This log entry collects the shear modulus, elastic constant C12 and Debye temperature of 14 crystals that contain cadmium, calculated at the SevenNet-l3i5 level in SevenNet 0.13.0.

<table>
<tr><th>crystal</th><th>shear modulus (GPa)</th><th>C12 (GPa)</th><th>elastic Debye temperature (K)</th></tr>
<tr><td>CdCS3 (R-3c)</td><td>8</td><td>50.07</td><td>188.3</td></tr>
<tr><td>AlCdBiTe (R3m)</td><td>11</td><td>29.92</td><td>141.2</td></tr>
<tr><td>Zn2Cd3Te5 (R3m)</td><td>14</td><td>27.33</td><td>167.3</td></tr>
<tr><td>Cd5HgSe3S3 (P3m1)</td><td>14</td><td>41.85</td><td>180.2</td></tr>
<tr><td>ZnCd2Se3 (I-4m2)</td><td>16</td><td>27.82</td><td>193.3</td></tr>
<tr><td>CdFeIrPb (P4mm)</td><td>17</td><td>126.33</td><td>148.2</td></tr>
<tr><td>Zn3CdSe2S2 (P3m1)</td><td>20</td><td>45.16</td><td>241.4</td></tr>
<tr><td>Cd2TeS (P4/mmm)</td><td>25</td><td>46.57</td><td>227.0</td></tr>
<tr><td>Cd4SiSnO8 (F-43m)</td><td>32</td><td>113.93</td><td>318.8</td></tr>
<tr><td>Mg2ZnCdS4 (P4/mmm)</td><td>35</td><td>56.83</td><td>372.1</td></tr>
<tr><td>CdFe5O8 (F-43m)</td><td>41</td><td>133.14</td><td>412.5</td></tr>
<tr><td>CdGeN2 (R3m)</td><td>46</td><td>88.44</td><td>372.5</td></tr>
<tr><td>Lu2CdSiO6 (R-3)</td><td>56</td><td>135.96</td><td>381.7</td></tr>
<tr><td>In2CdSiO6 (R-3)</td><td>65</td><td>134.61</td><td>460.3</td></tr>
</table>

Sorting by elastic constant C12 roughly sorts by shear modulus as well, with a higher elastic constant C12 usually meaning a higher shear modulus. Not every pair follows the tendency. The elastic constant C12 of CdCS3 is higher than that of ZnCd2Se3 (50.07 GPa versus 27.82 GPa), while its shear modulus of 8 GPa is lower than the 16 GPa of ZnCd2Se3. Lu2CdSiO6 has the highest elastic constant C12 of the set, 135.96 GPa, while the lowest elastic constant C12 is that of Zn2Cd3Te5, 27.33 GPa. Mean elastic constant C12: 129.41 GPa for the 4 crystals that contain oxygen, 54.03 GPa for all others.